Each row gives formation energy and mean nearest-neighbour distance for one of 8 crystals of space group Fm-3m that contain silicon. The numbers were calculated with PET-OMat-S, using UPET 0.3.1.

| crystal | formation energy (eV/atom) | mean nearest-neighbour distance (Å) |
|---|---|---|
| Mn3Si | −0.3752 | 2.43 |
| Fe3Si | −0.3116 | 2.42 |
| Ta8Si7C | −0.0832 | 2.43 |
| Mo3Si | −0.0487 | 2.68 |
| Cu3Si | −0.0078 | 2.50 |
| Ru3Si | 0.0531 | 2.61 |
| GaSi3 | 0.4853 | 2.74 |
| Si3Sn | 0.6206 | 2.87 |

The mean nearest-neighbour distance ranges from 2.42 Å for Fe3Si to 2.87 Å for Si3Sn. The formation energy tends to follow the mean nearest-neighbour distance. Higher values of one mostly come with higher values of the other. The tendency does not hold for Mn3Si compared with Fe3Si. Mn3Si has the larger mean nearest-neighbour distance, 2.43 Å against 2.42 Å. Its formation energy of −0.3752 eV/atom is still lower than the −0.3116 eV/atom of Fe3Si.